Table of defect formation energy and density of states near the Fermi level for point defects in crystals that contain molybdenum

The following table holds the defect formation energy and density of states near the Fermi level of 13 point defects in crystals that contain molybdenum. The values come from calculations in VASP 6.6.1 with PBE.

```
crystal      crystal structure                                                                              defect  defect formation energy (eV)  DOS within 0.4 eV of the Fermi level (states/eV per atom)
W3MoSi8                   Cmmm                                           W vacancy (site 2 of 2), cell of 35 atoms                           3.0                                                      0.135
WMoSi4                    Cmmm                                                 Si-on-Mo antisite, cell of 36 atoms                           5.2                                                      0.241
MoN                   P6_3/mmc  Mo vacancy (site 1 of 2), −1% biaxial strain in the (0001) plane, cell of 31 atoms                           0.9                                                      0.397
Al2Mo                   P4/mmm                                                 Al-on-Mo antisite, cell of 36 atoms                          -0.5                                                      0.408
WMoN2                     Pmm2                                  N vacancy (next to 2 Mo and 4 W), cell of 31 atoms                           0.0                                                      0.476
AlMo3                    Pm-3n                                                        Al vacancy, cell of 31 atoms                           3.7                                                      0.481
InMo6As                   Pm-3                                                    H interstitial, cell of 33 atoms                           0.6                                                      0.545
GaMo3                    Pm-3n                                                 Mo-on-Ga antisite, cell of 32 atoms                           0.8                                                      0.549
Mo3Si                    Pm-3n                                                 Mo-on-Si antisite, cell of 32 atoms                           2.8                                                      0.594
Mo                         bcc                                                    H interstitial, cell of 33 atoms                           0.6                                                      0.664
CuAg2Mo2                  I4mm                                                        Cu vacancy, cell of 24 atoms                           1.2                                                      0.738
Al2Fe3Mo3C2              P-4m2                                  Mo-on-Fe antisite (10-fold site), cell of 30 atoms                           0.5                                                      0.805
Fe3Mo3N                  Fd-3m                                                   Mo interstitial, cell of 29 atoms                           5.1                                                      0.990
```

In the table, the defect formation energy of the Si-on-Mo antisite in WMoSi4 (5.2 eV) is the highest, and that of the Al-on-Mo antisite in Al2Mo (-0.5 eV) the lowest. Ordering the crystals by density of states near the Fermi level gives no recognisable order in the defect formation energy. A mean defect formation energy of 3.7 eV is found for the 3 crystals that contain silicon, compared with 1.3 eV for the rest.

The defects are neutral, and their energies are for atoms exchanged with the pure elements.